This file holds bulk modulus, transverse speed of sound and formation energy for 8 crystals of three elements. The values come from MACE-MPA-0 calculations run in MACE 0.3.16.

```
crystal   structure  bulk modulus (GPa)  transverse speed of sound (km/s)  formation energy (eV/atom)
CoCuW6         Pm-3                 244                               2.5                      0.1501
Ta3Nb2P5         Cm                 190                               3.4                     −0.9151
Nb2Al5Ga       C222                 160                               4.6                     −0.4222
Sc5BN6          R32                 155                               3.9                     −1.5211
Hf2Al3Pd       R-3m                 136                               3.0                     −0.6393
ZnCu5O6        Amm2                  95                               2.4                     −0.7266
AlAg6As        Pmm2                  82                               1.5                      0.0205
Sn2Sb2O7     P2_1/c                  33                               1.7                     −1.4135
```

In most cases, the bulk modulus is higher where the transverse speed of sound is higher. This is a tendency, not a rule. The trend does not hold for Sc5BN6 and CoCuW6. Transverse speed of sound: 3.9 km/s for Sc5BN6, 2.5 km/s for CoCuW6. Bulk modulus: 155 GPa for Sc5BN6, 244 GPa for CoCuW6. So Sc5BN6 has the higher transverse speed of sound, but its bulk modulus is lower.